### Selected crystals of three elements: calculated elastic constant C33, elastic constant C11 and volume per atom

This table contains calculated elastic constant C33, elastic constant C11 and volume per atom for 10 crystals of three elements. Method: PBEsol. Code: VASP.

| crystal | structure | C33 (GPa) | C11 (GPa) | volume per atom (Å³) |
|---|---|---|---|---|
| K5Sr2Bi3 | I4/mmm | 23 | 28.92 | 42.80 |
| Cd2SeS | R-3m | 117 | 119.62 | 21.04 |
| HfMoSi | P3m1 | 249 | 214.81 | 17.31 |
| LaCuS2 | R-3m | 120 | 67.96 | 28.70 |
| SiSnC2 | P6_3mc | 417 | 334.15 | 13.04 |
| Al3PN2 | I-4m2 | 164 | 271.36 | 13.17 |
| K3CdH5 | I4/mcm | 35 | 27.86 | 18.17 |
| NbRuMo2 | P4/mmm | 363 | 384.69 | 15.34 |
| Co2RuSi3 | P4/mmm | 445 | 360.95 | 11.08 |
| LiGaS2 | I-42d | 64 | 66.71 | 19.70 |

K5Sr2Bi3 has the largest volume per atom in the table, 42.80 Å³. The smallest is that of Co2RuSi3, 11.08 Å³. A higher elastic constant C33 mostly goes with a smaller volume per atom in these crystals.

An exception is LaCuS2: its elastic constant C33 is higher than that of K3CdH5 (120 GPa against 35 GPa), yet its volume per atom is larger (28.70 Å³ against 18.17 Å³). Within the table, the 3 crystals that contain silicon show a mean volume per atom of 13.81 Å³, compared with 22.70 Å³ for those that do not.